### Crystals of space group R3m and their calculated minimum optical phonon frequency and elastic constant C13

For 9 crystals of space group R3m, the minimum optical phonon frequency and elastic constant C13 listed here were obtained from calculations with PBEsol, carried out in GPAW 26.7.0.

```
crystal,min. optical phonon at Γ (cm⁻¹),C13 (GPa)
MnCdTeSe,35,32.0
SnPbTeS,35,40.6
Cd5Te4Se,21,30.1
Al2AsP,85,42.5
Hg2SeS,22,40.1
GeSnTeS,72,30.2
MgGeN2,149,62.0
InBAsP,70,49.1
VCoNiSi3,147,115.7
```

The elastic constant C13 ranges from 30.1 GPa for Cd5Te4Se to 115.7 GPa for VCoNiSi3. The minimum optical phonon frequency generally increases with the elastic constant C13. Where the elastic constant C13 is higher, the minimum optical phonon frequency is for the most part higher too. The tendency does not hold for SnPbTeS and GeSnTeS. With an elastic constant C13 of 40.6 GPa, SnPbTeS lies above GeSnTeS at 30.2 GPa, yet the minimum optical phonon frequency of SnPbTeS is lower, with 35 cm⁻¹ against 72 cm⁻¹. Taking separately the 4 crystals that contain tellurium, one obtains a mean elastic constant C13 of 33.2 GPa. The remaining crystals give 61.9 GPa.